**Calculated elastic constant C13 and bulk modulus of crystals that contain nickel**

Calculated values of elastic constant C13 and bulk modulus are given below for 9 crystals that contain nickel. All calculations used MACE-MPA-0 and were run in MACE 0.3.16.

```
crystal             C13 (GPa)  bulk modulus (GPa)
NbNi2Si2 (I4/mmm)       146.7                 183
FeNi4Cu2Pt (P4mm)       155.7                 189
CoNiSi2P2 (R3m)         146.4                 161
CdNiO2 (R-3m)           123.8                 176
Al2Ni2Cu (P3m1)          64.1                 124
InFeCo4NiSb (R-3m)      101.0                 176
MnNi9Pt2 (P4/mmm)       162.0                 202
ZrNi2Sn (P6_3/mmc)       87.8                 162
Zn3FeNi3Ge (P4mm)       101.2                 122
```

On the whole, crystals with a higher bulk modulus also have a higher elastic constant C13. Compare InFeCo4NiSb with CoNiSi2P2: bulk modulus 176 GPa against 161 GPa, elastic constant C13 101.0 GPa against 146.4 GPa. Here the higher bulk modulus comes with a lower elastic constant C13, contrary to the tendency. The bulk modulus hardly differs between CoNiSi2P2 and ZrNi2Sn (161 GPa, 162 GPa), whereas the elastic constant C13 does (146.4 GPa, 87.8 GPa). Of the crystals listed, MnNi9Pt2 has the highest elastic constant C13 (162.0 GPa) and Al2Ni2Cu the lowest (64.1 GPa).